**Heat capacity at 300 K and elastic constant C13 of crystals of space group P4/mmm**

The table below lists heat capacity at 300 K and elastic constant C13 for 12 crystals of space group P4/mmm, calculated with PET-OMAD-S in UPET 0.3.1.

| crystal | isobaric heat capacity at 300 K (J/(K·mol of atoms)) | C13 (GPa) |
|---|---|---|
| NbAlRu2 | 22.9 | 134.3 |
| TaNbNi2 | 24.3 | 160.0 |
| LuBi2BrO4 | 22.3 | 31.1 |
| TaRh2Ir | 24.0 | 191.9 |
| ZrHfGe2 | 23.8 | 28.5 |
| Hg2Pd | 24.9 | 72.2 |
| TiTa3C4 | 18.2 | 121.4 |
| AuPt | 25.0 | 203.8 |
| HfTaC2 | 18.7 | 95.4 |
| CaPbS2 | 24.4 | 17.4 |
| NbAlIr2 | 23.4 | 190.0 |
| TiAl | 22.6 | 83.8 |

Values of elastic constant C13 range from 17.4 GPa for CaPbS2 to 203.8 GPa for AuPt. Knowing heat capacity at 300 K gives no clear indication of elastic constant C13 for these crystals. Of the crystals, 3 contain niobium. Their elastic constant C13 averages 161.4 GPa, against 93.9 GPa for the remainder.